**Crystals of three elements: shear modulus and bulk modulus**

Using UPET 0.3.1 at the PET-OMAD-S level, the shear modulus and bulk modulus were obtained for 17 crystals of three elements. They are listed below.

| crystal | structure | shear modulus (GPa) | bulk modulus (GPa) |
|---|---|---|---|
| TiMoN | P2_1/c | 91 | 214 |
| HfTiN2 | P-6m2 | 149 | 243 |
| ZrZnSb2 | R3m | 3 | 45 |
| HfInAu | half-Heusler | 56 | 125 |
| MoGeC2 | P3m1 | 43 | 200 |
| Li2AgBi | Pm-3m | 11 | 42 |
| AlGa2As3 | Cc | 37 | 65 |
| BaSrPb6 | Fm-3m | 15 | 36 |
| YAgSn | P-62m | 40 | 76 |
| TiMoC | I-4m2 | 81 | 181 |
| CrW2O9 | Cmmm | 109 | 174 |
| Al2GaP3 | I-4m2 | 43 | 81 |
| Ti5NbC3 | P31m | 68 | 143 |
| ZrHf3N2 | Amm2 | 83 | 182 |
| AlIn5P6 | P31m | 31 | 67 |
| Sc5AlN6 | R32 | 76 | 167 |
| Ni2AgSn | Heusler | 33 | 151 |

Of all the entries, HfTiN2 has the highest bulk modulus, at 243 GPa. The lowest is that of BaSrPb6, at 36 GPa. The shear modulus and the bulk modulus tend to rise together.

Sc5AlN6 and MoGeC2 go against this: Sc5AlN6 has the higher shear modulus (76 GPa against 43 GPa), yet its bulk modulus is lower (167 GPa against 200 GPa). Averaged over the 4 crystals that contain nitrogen, the bulk modulus is 202 GPa, against 107 GPa for the rest.